## Data set: density of states near the Fermi level and volume per atom of crystals that contain palladium

The table below covers 15 crystals that contain palladium and gives the density of states near the Fermi level and volume per atom of each. SCAN calculations in VASP 6.6.1 supply every value.

| crystal | structure | DOS within 0.2 eV of the Fermi level (states/eV per atom) | volume per atom (Å³) |
|---|---|---|---|
| Li2MgMnPd4 | R-3m | 0.211 | 13.991 |
| FePd3 | Cu3Au type | 0.589 | 14.186 |
| PdPtSi | half-Heusler | 0.425 | 14.946 |
| MgPd3 | Cu3Au type | 0.887 | 14.970 |
| MgPd | CsCl type | 0.434 | 15.286 |
| PdPtSiGe | Pm | 0.258 | 15.293 |
| Al3Pd2 | P-3m1 | 0.214 | 15.585 |
| TaPd | P4/nmm | 0.492 | 16.132 |
| TaPd | CsCl type | 1.206 | 16.277 |
| CaPd2Ge2 | I4/mmm | 0.482 | 18.514 |
| CaPd2 | cubic Laves | 0.523 | 18.545 |
| SrPd2Ge2 | I4/mmm | 0.507 | 19.669 |
| CaPd | CsCl type | 0.337 | 21.366 |
| BaPd2AsP | P4mm | 0.310 | 21.458 |
| AuPdSn4 | P4/mmm | 0.343 | 23.335 |

AuPdSn4 has the largest volume per atom in the table, at 23.335 Å³, and Li2MgMnPd4 has the smallest, at 13.991 Å³. The volume per atom varies without any clear dependence on the density of states near the Fermi level. For the 3 crystals that contain magnesium, the volume per atom averages 14.749 Å³, compared with 17.942 Å³ for the rest.